## Results of a calculation of bulk moduli for crystals of three elements

The following table gives calculated values of bulk moduli for 7 crystals of three elements. The calculations were carried out in the unnamed plane-wave code at the LDA level. The mean atomic mass is included for comparison. It follows from the formula and is not an outcome of the calculations.

\begin{tabular}{lrrr}
\hline
crystal & structure & mean atomic mass (u) & bulk modulus (GPa) \\
\hline
LaWN3 & P4mm & 73.0 & 175 \\
ZrSnTe & P4/nmm & 112.5 & 99 \\
ZrSiTe & P4/nmm & 82.3 & 61 \\
FeAl2O4 & spinel & 24.8 & 217 \\
BaTiO3 & Amm2 & 46.6 & 148 \\
HfGeS & P4/nmm & 94.4 & 145 \\
ZrGeTe & P4/nmm & 97.2 & 104 \\
\hline
\end{tabular}

A general tendency emerges from the data, in that a lower mean atomic mass is usually found in crystals with a higher bulk modulus. Not all crystals follow the trend, as ZrGeTe and ZrSiTe show. The bulk modulus is higher for ZrGeTe (104 GPa versus 61 GPa), but the mean atomic mass of ZrGeTe, 97.2 u, is higher than that of ZrSiTe, 82.3 u. In ZrSiTe 61 GPa, ZrGeTe 104 GPa, ZrSnTe 99 GPa, where only one element changes from one member of its group to the next, the bulk modulus does not vary monotonically. Within the table, FeAl2O4 has the highest bulk modulus, at 217 GPa, while ZrSiTe has the lowest, at 61 GPa.